### Crystals of space group P3m1 and their longitudinal speed of sound and mean nearest-neighbour distance

The longitudinal speed of sound and mean nearest-neighbour distance were calculated for 15 crystals of space group P3m1. The method is SevenNet-0. The program is SevenNet.

\begin{tabular}{lrr}
\hline
crystal & longitudinal speed of sound (km/s) & mean nearest-neighbour distance (Å) \\
\hline
Hg4TeSe3 & 2.560 & 2.73 \\
AlGa2Sb3 & 3.678 & 2.69 \\
Mg4TeSe3 & 4.303 & 2.62 \\
Zr3HfMn8 & 4.711 & 2.58 \\
Mg3TeSeS & 4.689 & 2.58 \\
Mn3TeS2 & 4.404 & 2.49 \\
Co3NiPt & 4.463 & 2.38 \\
ZrHfTaN3 & 5.876 & 2.24 \\
TiCrC & 6.606 & 2.03 \\
Rb2Al2BiSbO7 & 3.706 & 2.01 \\
Al2Ga4AsN5 & 5.742 & 2.00 \\
ZrSiC2 & 7.738 & 1.98 \\
Si5SnC6 & 8.992 & 1.92 \\
LiGa2AgO4 & 4.825 & 1.91 \\
NbSi5C6 & 9.412 & 1.91 \\
\hline
\end{tabular}

Compare AlGa2Sb3 (longitudinal speed of sound 3.678 km/s) with Rb2Al2BiSbO7 (longitudinal speed of sound 3.706 km/s). The longitudinal speed of sound is nearly the same. The mean nearest-neighbour distance is not: 2.69 Å against 2.01 Å. The longitudinal speed of sound and the mean nearest-neighbour distance tend to move in opposite directions. A higher longitudinal speed of sound mostly goes with a smaller mean nearest-neighbour distance. The tendency does not hold for Zr3HfMn8 and Rb2Al2BiSbO7. The longitudinal speed of sound of Zr3HfMn8 is higher (4.711 km/s, against 3.706 km/s for Rb2Al2BiSbO7). Its mean nearest-neighbour distance is larger (2.58 Å, against 2.01 Å).